Calculated energy above the bulk and band gap of sheets that contain selenium

The table lists the energy above the bulk and band gap of 9 sheets that contain selenium, which I calculated with r2SCAN+D3(BJ)-ATM in the unnamed plane-wave code.

```json
[
  {"crystal": "PtTeSe", "form": "2 layers", "energy above the bulk (J/m²)": 0.47, "band gap (eV)": 0.00},
  {"crystal": "NbMoSe4", "form": "3 layers", "energy above the bulk (J/m²)": 0.39, "band gap (eV)": 0.00},
  {"crystal": "HfTaSe4", "form": "2 layers", "energy above the bulk (J/m²)": 0.33, "band gap (eV)": 0.00},
  {"crystal": "Nb2PdSe2S4", "form": "2 layers", "energy above the bulk (J/m²)": 0.34, "band gap (eV)": 0.00},
  {"crystal": "Ga2TeSe", "form": "4 layers", "energy above the bulk (J/m²)": 0.23, "band gap (eV)": 0.64},
  {"crystal": "Sn4Se5S3", "form": "2 layers", "energy above the bulk (J/m²)": 0.25, "band gap (eV)": 1.11},
  {"crystal": "Sn4Se7S", "form": "single layer", "energy above the bulk (J/m²)": 0.24, "band gap (eV)": 1.12},
  {"crystal": "Bi2Sb2Te3Se3", "form": "single layer", "energy above the bulk (J/m²)": 0.25, "band gap (eV)": 1.13},
  {"crystal": "InSe", "form": "2 layers", "energy above the bulk (J/m²)": 0.22, "band gap (eV)": 1.52}
]
```

Broadly, the band gap falls as the energy above the bulk rises across the table, though not in every case. One exception is Bi2Sb2Te3Se3: its energy above the bulk is higher than that of Ga2TeSe (0.25 J/m² against 0.23 J/m²), yet its band gap is larger (1.13 eV against 0.64 eV).